# Maximum zone-centre phonon frequency without LO shift and shear modulus in a set of crystals of space group P4/mmm

All values in the table are calculated results: the maximum zone-centre phonon frequency without LO shift and shear modulus of 18 crystals of space group P4/mmm, obtained with PBEsol in VASP.

| crystal | max. phonon at Γ, no LO shift (cm⁻¹) | shear modulus (GPa) |
|---|---|---|
| NiAuSn4 | 161 | 13 |
| Mg4GeSn | 304 | 33 |
| PtIr | 194 | 141 |
| Ti2Al5Co | 394 | 81 |
| ScAlSb2 | 239 | 24 |
| Hf3Pd5 | 187 | 57 |
| Ga2FePt | 250 | 50 |
| CaCdF4 | 389 | 36 |
| Sr6SbPN2 | 433 | 41 |
| K2PtBr4 | 236 | 7 |
| NbRu2Mo | 210 | 81 |
| Al3Cu2Ru | 398 | 86 |
| AgIr2W | 191 | 110 |
| K4HI3 | 495 | 6 |
| Pt2WMo | 223 | 161 |
| VWSi4 | 435 | 176 |
| Ti3Cu2W | 273 | 51 |
| K2TaSbO6 | 816 | 125 |

We looked for a link between the shear modulus and the maximum zone-centre phonon frequency without LO shift, but in this table there is no clear one. K2TaSbO6 comes out with the highest maximum zone-centre phonon frequency without LO shift in the table, 816 cm⁻¹, while NiAuSn4 has the lowest, 161 cm⁻¹. For the 3 crystals in the table that contain potassium, the mean maximum zone-centre phonon frequency without LO shift comes to 516 cm⁻¹. For all the others it is 285 cm⁻¹.